### Electron affinity, band gap and ionisation energy for a set of films that contain aluminium

Calculated with PBE0@PBE in GPAW 26.7.0, the electron affinity, band gap and ionisation energy of 15 films that contain aluminium are summarized in the following table. Each structure had been relaxed with PBE before the present calculations.

```
crystal           crystal structure    film  electron affinity (eV)  band gap (eV)  ionisation energy (eV)
Al2InSb3(11-20)                P3m1   6.7 Å                   4.184           1.29                     5.5
AlIn2As3(100)                 I-4m2   6.4 Å                   4.092           1.64                     5.7
AlGa2P2N(100)                  Imm2   7.3 Å                   4.083           1.92                     6.0
AlGaIn2N4(11-20)               P3m1   8.4 Å                   4.026           2.46                     6.5
AlH3(11-20)                    R-3c   9.0 Å                   3.943           3.73                     7.7
AlNO4(100)                      I-4   4.6 Å                   3.644           5.77                     9.4
Al2SeS(100)                  Pmn2_1   9.4 Å                   3.547           2.43                     6.0
AlGa4As5(010)                    Cm   8.2 Å                   3.395           2.42                     5.8
GaAlSb2(11-20)                 P3m1   4.4 Å                   3.211           2.69                     5.9
Al2GaAsP2(11-20)               P3m1   3.9 Å                   3.081           3.47                     6.6
Al2Ga2InAs5(010)                 Cm   4.1 Å                   3.037           3.09                     6.1
AlAgSeS(010)                     Cc   4.2 Å                   2.911           4.46                     7.4
AlN(10-10)                 wurtzite   8.1 Å                   2.460           4.46                     6.9
Al2BN3(100)                  Cmc2_1   4.5 Å                   2.135           3.60                     5.7
Al2O3(100)                     C2/m  11.6 Å                   1.880           6.82                     8.7
```

Crystals with a larger band gap tend to have a higher ionisation energy as well. Exceptions do occur. Al2BN3(100) has a larger band gap than AlGa2P2N(100) (3.60 eV against 1.92 eV), yet its ionisation energy is lower (5.7 eV against 6.0 eV). The ionisation energy ranges from 5.5 eV for Al2InSb3(11-20) to 9.4 eV for AlNO4(100).